# Antimony-doped crystals, calculated maximum atomic spin moment and gap between filled and empty levels

Logged here are 14 antimony-doped crystals with their maximum atomic spin moment and gap between filled and empty levels, computed at the PBE+D3(BJ) level using VASP 6.6.1.

| crystal | crystal structure | defect | max. spin moment of an atom (μB) | gap between filled and empty levels (eV) |
|---|---|---|---|---|
| ZnCl2 | P4_2/nmc | Sb-doped, cell of 24 atoms | 0.354 | 0.71 |
| BeBr2 | Ibam | Sb-doped, cell of 30 atoms | 0.334 | 0.88 |
| NbSeSBr2 | C2/m | Sb-doped, cell of 30 atoms | 0.315 | 0.16 |
| SiS2 | Ibam | Sb-doped, cell of 36 atoms | 0.301 | 0.66 |
| WMoSe4 | C2/m | Sb-doped, cell of 24 atoms | 0.263 | 0.00 |
| SiO2 | I4/mcm | Sb-doped, cell of 24 atoms | 0.254 | 0.30 |
| La4Te3S3 | R3m | Sb-doped, cell of 30 atoms | 0.246 | 0.10 |
| MoSe2 | P6_3/mmc | Sb-doped, +3% biaxial strain in the (0001) plane, cell of 24 atoms | 0.236 | 0.00 |
| WMoSe3S | P3m1 | Sb-doped, cell of 24 atoms | 0.227 | 0.00 |
| Mo2Se3S | P3m1 | Sb-doped, cell of 24 atoms | 0.224 | 0.00 |
| WMoSeS3 | P3m1 | Sb-doped, cell of 24 atoms | 0.207 | 0.00 |
| WSe2 | P6_3/mmc | Sb-doped, cell of 24 atoms | 0.198 | 0.00 |
| WMo3S8 | P-6m2 | Sb-doped, cell of 48 atoms | 0.195 | 0.00 |
| BiSCl | Pnma | Sb-doped, cell of 24 atoms | 0.166 | 0.12 |

The largest maximum atomic spin moment in the table belongs to Sb-doped ZnCl2 (0.354 μB), and the smallest to Sb-doped BiSCl (0.166 μB). Maximum atomic spin moment and gap between filled and empty levels broadly go together here: a larger maximum atomic spin moment usually comes with a larger gap between filled and empty levels. It does not hold for Sb-doped WMoSe4 against Sb-doped BiSCl: maximum atomic spin moment 0.263 μB against 0.166 μB, but gap between filled and empty levels 0.00 eV against 0.12 eV, so the gap between filled and empty levels of Sb-doped WMoSe4 is smaller. Mean maximum atomic spin moment: 0.218 μB for the 5 crystals that contain tungsten, 0.270 μB for all the others.